# A comparison of volume per atom and density among crystals of space group F222

The entries of the following table give the volume per atom and density of 15 crystals of space group F222, as computed with PET-OMat-S in UPET. The mean atomic mass listed in the table is obtained from the formula, not from the calculations.

| crystal | volume per atom (Å³) | density (g/cm³) | mean atomic mass (u) |
|---|---|---|---|
| VAlAg4O6 | 12.53 | 6.68 | 50 |
| VNiSi2Ge2 | 13.77 | 6.25 | 52 |
| Na4SeSO8 | 13.90 | 2.82 | 24 |
| TiMoSi2Ge2 | 14.75 | 6.48 | 58 |
| ZrWSi4 | 14.97 | 7.16 | 65 |
| ZrTaSi4 | 15.61 | 6.82 | 64 |
| ZrNbSi4 | 15.65 | 5.24 | 49 |
| ScVGe4 | 16.63 | 6.43 | 64 |
| ZnCdP4 | 21.03 | 3.97 | 50 |
| Na2AuPdPb2 | 24.18 | 8.74 | 127 |
| ZnCdAs4 | 24.45 | 5.40 | 80 |
| CdHgAs4 | 27.14 | 6.25 | 102 |
| ZnCdSb4 | 30.72 | 5.99 | 111 |
| SnPb | 30.83 | 8.78 | 163 |
| ZnCdBi4 | 33.91 | 8.27 | 169 |

The two ends of the range in volume per atom are marked by ZnCdBi4, with 33.91 Å³, and by VAlAg4O6, with 12.53 Å³. On the whole, the volume per atom follows the mean atomic mass, with crystals of higher mean atomic mass mostly showing a larger volume per atom. Comparing ZrWSi4 with ZnCdP4 shows a departure from the tendency: ZrWSi4 has the higher mean atomic mass (65 u versus 50 u) but the smaller volume per atom (14.97 Å³ versus 21.03 Å³). Another such case concerns VNiSi2Ge2 and ZrNbSi4. Of the two, VNiSi2Ge2 has the higher mean atomic mass, 52 u as opposed to 49 u. Even so, its volume per atom is smaller, with 13.77 Å³ for VNiSi2Ge2 and 15.65 Å³ for ZrNbSi4. Taking the 5 crystals that contain cadmium as one group, their mean volume per atom comes to 27.45 Å³, against 17.28 Å³ for all other crystals in the table. For ZnCdP4 21.03 Å³, ZnCdAs4 24.45 Å³, ZnCdSb4 30.72 Å³, ZnCdBi4 33.91 Å³, each step down the group of the varying element raises the volume per atom.